We calculated the lattice parameter c and formation energy of 6 crystals of space group Pmm2. The method was BLYP, and the runs were done in SIESTA.

```json
[
  {"crystal": "TiHClO", "c (Å)": 5.632, "formation energy (eV/atom)": -1.4044},
  {"crystal": "SnHClO", "c (Å)": 5.510, "formation energy (eV/atom)": -1.0311},
  {"crystal": "CaHf2PbO6", "c (Å)": 4.304, "formation energy (eV/atom)": -3.1271},
  {"crystal": "CoRu3", "c (Å)": 4.694, "formation energy (eV/atom)": 0.0743},
  {"crystal": "HfHClO", "c (Å)": 5.773, "formation energy (eV/atom)": -1.2243},
  {"crystal": "ZrHClO", "c (Å)": 5.695, "formation energy (eV/atom)": -1.3927}
]
```

The formation energy and the lattice parameter c do not track each other here. Knowing one tells you little about the other.